## Sulfur-doped crystals: calculated change in volume per atom and density of states near the Fermi level

Listed below are the calculated change in volume per atom and density of states near the Fermi level of 14 sulfur-doped crystals. The calculations were done with PBEsol in VASP 6.6.1.

| crystal | crystal structure | defect | change in volume (%) | DOS within 0.4 eV of the Fermi level (states/eV per atom) |
|---|---|---|---|---|
| ZrTaCN | P4/mmm | S-doped, cell of 32 atoms | 2.93 | 0.3 |
| In2SbP | R3m | S-doped, cell of 28 atoms | -1.33 | 0.1 |
| Cu2SeBr | R3m | S-doped, cell of 28 atoms | -1.90 | 0.6 |
| HfC | I4/mmm | S-doped, +1% biaxial strain in the (001) plane, cell of 32 atoms | 1.09 | 0.2 |
| TiN | rock salt | S-doped, cell of 32 atoms | 3.75 | 0.4 |
| Zr3O | P6_322 | S-doped, cell of 24 atoms | 3.57 | 0.7 |
| Ta4CN | P-3m1 | S-doped, cell of 24 atoms | 2.73 | 0.4 |
| Ta2W3CN4 | P-6m2 | S-doped, cell of 40 atoms | 1.61 | 0.4 |
| Mn2B | I4/mcm | S-doped, cell of 24 atoms | 2.66 | 1.1 |
| TiMoN2 | P-6m2 | S-doped, cell of 36 atoms | 2.97 | 0.5 |
| Nb2PC | P6_3/mmc | S-doped, cell of 32 atoms | 0.02 | 0.4 |
| InTe | rock salt | S-doped, cell of 32 atoms | -1.49 | 0.4 |
| Hf3NbN4 | Pm-3m | S-doped, cell of 32 atoms | 2.97 | 0.4 |
| Hf2Ta3C5 | R-3m | S-doped, cell of 30 atoms | 2.42 | 0.3 |

In this table, the change in volume per atom and the density of states near the Fermi level show no clear relation to each other. The change in volume per atom is largest for S-doped TiN (3.75 %) and smallest for S-doped Cu2SeBr (-1.90 %). For the 6 crystals that contain nitrogen, the mean change in volume per atom comes to 2.83 %. The other crystals give a mean of 0.63 %.